Calculations with RPBE in SIESTA 5.4.2 gave the maximum atomic spin moment and band gap of 11 crystals that contain manganese. The table shows the results. The mean atomic mass comes from the chemical formula, not from the calculations.

```
crystal,max. spin moment of an atom (μB),band gap (eV),mean atomic mass (u)
HfMnNi2O6 (R3),2.870,0.85,44.68
VMnO4 (Cmmm),3.042,0.00,28.31
MnZn (CsCl type),3.732,0.00,60.16
MnFePt6 (P4/mmm),3.912,0.00,160.16
Mn2BiBr (P-6m2),4.282,0.55,99.69
MnO (R-3m),4.379,0.97,35.47
MnCoO2 (R-3m),4.397,0.00,36.47
Ti2MnCdO6 (R3),4.461,1.68,35.91
MnAs2O6 (P-31m),4.628,0.57,33.42
MgMnF4 (Cmmm),4.670,2.87,25.87
ZrMnF6 (Fm-3m),4.675,3.09,32.52
```

Compare MnAs2O6 and MgMnF4. Their maximum atomic spin moment is almost equal, at 4.628 μB and 4.670 μB. Their band gap differs, at 0.57 eV and 2.87 eV. There is a trend between the maximum atomic spin moment and the band gap. Crystals with a larger maximum atomic spin moment mostly show a larger band gap. MnCoO2 and HfMnNi2O6 go against this trend. MnCoO2 has the larger maximum atomic spin moment of the two, 4.397 μB against 2.870 μB. Yet its band gap is smaller: 0.00 eV against 0.85 eV.